## A table of crystals of three elements with their Poisson's ratio, bulk modulus and transverse speed of sound

Calculations with rigid-ion Morse in LAMMPS 22 Jul 2025 give the Poisson's ratio, bulk modulus and transverse speed of sound for the 7 crystals of three elements in the table below.

```
crystal,structure,Poisson's ratio,bulk modulus (GPa),transverse speed of sound (km/s)
MgTiO3,cubic perovskite,0.25,172.43,5.3
MgZn4O5,R-3m,0.25,185.95,4.1
CaZn3O4,C2/m,0.27,126.83,3.3
CaZrO3,Imma,0.28,187.21,4.6
TiSiO4,Cmmm,0.29,267.86,5.6
ScAl3O6,R3,0.30,248.81,5.3
SnSiO4,Fmmm,0.42,88.69,2.5
```

Knowing the bulk modulus of a crystal in this table tells us little about its Poisson's ratio.